Crystals of space group P-6m2 that contain cobalt compared by mean nearest-neighbour distance, formation energy and density

Below are 11 crystals of space group P-6m2 that contain cobalt with their mean nearest-neighbour distance, formation energy and density, all computed at the PET-OMat-S level using UPET.

```
crystal      mean nearest-neighbour distance (Å)  formation energy (eV/atom)  density (g/cm³)
MgCo6P4                                   2.2732                     −0.6454              6.7
VCo2MoP4                                  2.3067                     −0.6406              6.2
VCo2MoAs4                                 2.4172                     −0.2760              7.9
Co3Cu                                     2.4584                      0.0653              9.0
FeCo9                                     2.4681                      0.0153              9.0
Mn2CoCuGeSn                               2.4849                     −0.0049              8.3
TiCo6W                                    2.4910                     −0.1950             10.6
Co6AgIr                                   2.5077                      0.1568             11.1
Co3Cu5Ru2                                 2.5373                      0.1039              9.6
CoNiRu2                                   2.5405                      0.1470             10.7
VCo2MoSb4                                 2.5946                      0.0296              8.4
```

On the whole, entries whose formation energy is higher also show a higher density. VCo2MoSb4 runs against this trend: its formation energy is higher than that of TiCo6W (0.0296 eV/atom against −0.1950 eV/atom), yet its density, at 8.4 g/cm³, is lower than the 10.6 g/cm³ of TiCo6W. The series VCo2MoP4 −0.6406 eV/atom, VCo2MoAs4 −0.2760 eV/atom, VCo2MoSb4 0.0296 eV/atom shows the formation energy going up at each step down the group.